This table collects the lattice parameter c, mean nearest-neighbour distance, density of states near the Fermi level and Fermi velocity of 11 crystals of the NiAs type. The values come from SCAN calculations carried out in VASP.

```
crystal  c (Å)  mean nearest-neighbour distance (Å)  DOS within 0.2 eV of the Fermi level (states/eV per atom)  mean Fermi velocity (×10⁵ m/s)
CuPt     4.697                                 2.42                                                       1.20                           2.912
NiS      5.194                                 2.36                                                       0.64                           3.531
NiBi     5.278                                 2.67                                                       0.59                           6.453
TaS      6.707                                 2.51                                                       0.57                           6.285
InBi     7.696                                 3.13                                                       0.56                           8.363
NiAs     4.963                                 2.41                                                       0.46                           6.595
NiSb     5.096                                 2.57                                                       0.45                           7.233
NbAs     7.011                                 2.64                                                       0.45                           2.700
PdSn     5.516                                 2.73                                                       0.45                           8.481
SbS      7.972                                 2.89                                                       0.44                           9.006
PtSb     5.422                                 2.74                                                       0.40                           8.070
```

The largest lattice parameter c in the table belongs to SbS (7.972 Å), the smallest to CuPt (4.697 Å). The mean nearest-neighbour distance and the lattice parameter c broadly increase together across the table. The trend does not hold for NiBi against TaS. Although NiBi has a larger mean nearest-neighbour distance, 2.67 Å compared with 2.51 Å, its lattice parameter c of 5.278 Å is smaller than the 6.707 Å of TaS. NiBi and NbAs are close in mean nearest-neighbour distance, at 2.67 Å and 2.64 Å, yet well apart in lattice parameter c, at 5.278 Å and 7.011 Å.